### Table of elastic constant C44, elastic constant C33, mean nearest-neighbour distance and Poisson's ratio for crystals that contain cobalt

The table below gives the elastic constant C44, elastic constant C33, mean nearest-neighbour distance and Poisson's ratio of 15 crystals that contain cobalt, all calculated with MACE-MPA-0 in MACE 0.3.16.

```
crystal	C44 (GPa)	C33 (GPa)	mean nearest-neighbour distance (Å)	Poisson's ratio
Hf3Co3Si2Ge (P-6)	135.8	269.31	2.5176	0.29
CoCu (P-3m1)	49.0	284.43	2.4753	0.32
CoCu3 (R-3m)	45.1	247.03	2.5341	0.33
Co2NiRu (P-6m2)	95.4	371.17	2.5139	0.28
Co4GeSn (P-6m2)	21.5	315.27	2.4146	0.40
Nb3Co2Cu (P4/mmm)	69.4	208.08	2.6903	0.37
TaAlCo6 (P-6m2)	58.6	344.02	2.4927	0.35
HfCo3P2 (P6/mmm)	89.1	423.78	2.3163	0.30
Co3RhSi4 (R3)	118.0	430.47	2.3367	0.29
Co2CuRu (P-6m2)	72.0	322.64	2.5532	0.30
Co5CuAg6 (P3m1)	28.1	183.22	2.6309	0.34
Al3Co (P4/mmm)	7.0	103.67	2.5403	0.38
Sc5CoSb3 (P6_3/mcm)	30.3	96.68	2.7889	0.28
CoCu (I4_1/amd)	105.2	214.32	2.5171	0.31
NbCo6Mo (P4/mmm)	130.5	285.33	2.5514	0.29
```

Crystals with a larger mean nearest-neighbour distance tend to have a lower elastic constant C33, although the relation is not strict. The tendency does not hold for Co2CuRu and CoCu (I4_1/amd). With a mean nearest-neighbour distance of 2.5532 Å, Co2CuRu exceeds CoCu (I4_1/amd) (2.5171 Å), while its elastic constant C33 of 322.64 GPa is higher than the 214.32 GPa of CoCu (I4_1/amd). Although the mean nearest-neighbour distance of Co2NiRu (2.5139 Å) is close to that of CoCu (I4_1/amd) (2.5171 Å), the elastic constant C33 is 371.17 GPa for the one and 214.32 GPa for the other.